Computed values for crystals of three elements: band gap and volume per atom

The following table gathers 10 crystals of three elements. For each of them, the band gap and volume per atom were obtained by calculation with MS2 in GPAW.

| crystal | structure | band gap (eV) | volume per atom (Å³) |
|---|---|---|---|
| NbRhGe | half-Heusler | 0.829 | 17.3 |
| Cu2AgGe | Heusler | 0.000 | 13.9 |
| MgCu2Ge | Heusler | 0.000 | 13.9 |
| Li2GeTe3 | Imm2 | 0.192 | 30.0 |
| CdZnS2 | P-4m2 | 1.767 | 22.3 |
| Zr2CN | P4/mmm | 0.000 | 12.4 |
| LiBiO2 | I4_1/amd | 0.280 | 13.2 |
| ScRhS | half-Heusler | 0.000 | 17.3 |
| NaLiH2 | P4/mmm | 4.217 | 11.0 |
| MgCdTe2 | P-3m1 | 0.184 | 26.7 |

One looks in vain here for a clear link between the volume per atom and the band gap. The largest volume per atom in the table belongs to Li2GeTe3 (30.0 Å³), the smallest to NaLiH2 (11.0 Å³).